# Surface energy and mean nearest-neighbour distance of films that contain hafnium

For 9 films that contain hafnium, the surface energy and mean nearest-neighbour distance were calculated with SevenNet-l3i5+D3(BJ) using SevenNet, and the results are given below.

| crystal | crystal structure | film | surface energy (J/m²) | mean nearest-neighbour distance (Å) |
|---|---|---|---|---|
| HfPdSi(001) | Pnma | 11.3 Å | 2.641 | 2.55 |
| HfTiO4(001) | P2_1 | 5.1 Å | 2.482 | 1.88 |
| HfO2(100) | Pca2_1 | 10.5 Å | 1.561 | 2.01 |
| HfSiO4(110) | F-43m | 8.8 Å | 1.555 | 1.68 |
| HfGeO4(001) | I4_1/a | 10.6 Å | 1.255 | 1.84 |
| BaLa2HfO6(001) | P2_1/c | 13.1 Å | 1.200 | 2.19 |
| ZrHfO4(010) | P2_1/m | 3.6 Å | 1.155 | 2.01 |
| Hf2N2O(101) | I4/mmm | 7.4 Å | 1.098 | 2.00 |
| Ba2HfO4(001) | I4/mmm | 6.8 Å | 0.722 | 2.32 |

At 2.641 J/m², HfPdSi(001) showed the highest surface energy of the table. Ba2HfO4(001) showed the lowest surface energy, at 0.722 J/m². Comparing mean nearest-neighbour distance with surface energy for these crystals gave no clear tendency in either direction.